The table below lists the mean nearest-neighbour distance, density and formation energy of 13 crystals that contain vanadium, calculated with PET-OMat-S in UPET.

```
crystal	mean nearest-neighbour distance (Å)	density (g/cm³)	formation energy (eV/atom)
TaNbVC2N (Pm)	2.086	8.93	-0.3758
Ta5V2SiC6 (R3m)	2.203	11.46	-0.5449
TaNb2V3N6 (P-6)	1.994	7.83	-1.0521
HfVN2 (P-6)	2.055	9.72	-1.2350
TaVIr (Pnma)	2.502	14.80	-0.2466
Li3VS4 (P-43m)	2.278	1.57	-1.1249
HfTi4V2N7 (R3m)	2.118	6.98	-1.5496
V3As2Se3 (P-62m)	2.513	6.30	-0.2284
Hf3VCo4 (Im-3m)	2.688	11.42	-0.2738
V3B2 (P4/mbm)	2.093	5.85	-0.7127
TaV2W3 (Cmmm)	2.655	14.81	-0.0511
VCoRuSi6 (P3m1)	2.376	4.87	-0.2675
Ti3VB4 (Pm)	2.058	4.81	-0.8357
```

TaV2W3 came out with the highest formation energy, -0.0511 eV/atom. At the other end, HfTi4V2N7 gave -1.5496 eV/atom. Crystals with a larger mean nearest-neighbour distance generally had a higher formation energy as well. Against the tendency, Li3VS4 shows a larger mean nearest-neighbour distance than TaNbVC2N (2.278 Å vs. 2.086 Å), while its formation energy is lower (-1.1249 eV/atom vs. -0.3758 eV/atom). The tendency also failed for HfTi4V2N7 compared with TaNb2V3N6. The mean nearest-neighbour distance was larger for HfTi4V2N7, at 2.118 Å against 1.994 Å for TaNb2V3N6, and yet the formation energy of HfTi4V2N7, at -1.5496 eV/atom, was lower than the -1.0521 eV/atom of TaNb2V3N6. A pair with almost equal mean nearest-neighbour distance but distinct formation energy was HfTi4V2N7 and V3B2: 2.118 Å and 2.093 Å, against -1.5496 eV/atom and -0.7127 eV/atom. The 4 crystals that contain nitrogen had a mean formation energy of -1.0531 eV/atom, the others one of -0.4762 eV/atom.